We start from 9 crystals that contain iron. For each of them the table gives the elastic constant C33, formation energy, minimum optical phonon frequency and density, calculated at the PET-OMat-S level with UPET.

| crystal | structure | C33 (GPa) | formation energy (eV/atom) | min. optical phonon at Γ (cm⁻¹) | density (g/cm³) |
|---|---|---|---|---|---|
| LaCeFe2Ge2 | P4mm | 68.6 | −0.502 | 82.82 | 7.36 |
| Li2FeTe2 | P-4m2 | 35.5 | −0.496 | 68.24 | 4.17 |
| MnFeNi4Pt2 | P-4m2 | 233.1 | −0.213 | 94.75 | 12.20 |
| Fe2Pd9Pt | P4/mmm | 197.9 | −0.091 | 69.28 | 11.76 |
| FeNi3Pd3Pt | P-4m2 | 234.2 | −0.048 | 98.26 | 11.61 |
| FeCo2Pd | P4/mmm | 211.7 | 0.022 | 119.51 | 9.43 |
| Fe2Co3Ni3 | R-3m | 373.6 | 0.057 | 97.38 | 8.63 |
| CrFe2Ni | P4mm | 75.1 | 0.064 | 133.09 | 8.24 |
| Mn3Fe3Sn2 | P4mm | 109.9 | 0.098 | 111.06 | 8.38 |

The elastic constant C33 ranges from 35.5 GPa for Li2FeTe2 to 373.6 GPa for Fe2Co3Ni3. Crystals with a higher density mostly have a higher elastic constant C33 as well, although this is a tendency rather than a strict rule.

Compare Fe2Pd9Pt with Fe2Co3Ni3. Although Fe2Pd9Pt has the higher density of the two (11.76 g/cm³ against 8.63 g/cm³), its elastic constant C33 of 197.9 GPa is lower than the 373.6 GPa of Fe2Co3Ni3. Averaged over the 4 crystals that contain nickel, the elastic constant C33 is 229.0 GPa. For the remaining crystals the average is 124.7 GPa.